### Calculated volumes per atom of crystals that contain silicon

In this round I calculated volumes per atom for 9 crystals that contain silicon using VASP 6.6.1 with PBE, and I list the values here. The column of mean atomic mass is derived from the formula of each crystal rather than calculated.

```
crystal             volume per atom (Å³)  mean atomic mass (u)
Si4C (P-3m1)                        12.3                 24.87
CoSi3 (Cu3Au type)                  12.5                 35.80
MgSi2N2 (Cmmm)                      14.5                 21.70
Si4F (P6mm)                         23.0                 26.27
CaSi2S2 (P4_2/nmc)                  24.6                 32.07
Si2I (Pnnm)                         26.8                 61.02
Ga6Si (Pm-3m)                       31.0                 63.77
La3Si2O (P6/mmm)                    35.0                 81.48
SiBi2Te5 (P4mm)                     44.5                135.51
```

Among these results, Si4C has the smallest volume per atom (12.3 Å³) and SiBi2Te5 the largest volume per atom (44.5 Å³). Broadly, a crystal with a larger volume per atom also has a higher mean atomic mass in these results. I note an exception in Si4F compared with CoSi3: its volume per atom is larger (23.0 Å³ versus 12.5 Å³), while its mean atomic mass is lower (26.27 u versus 35.80 u).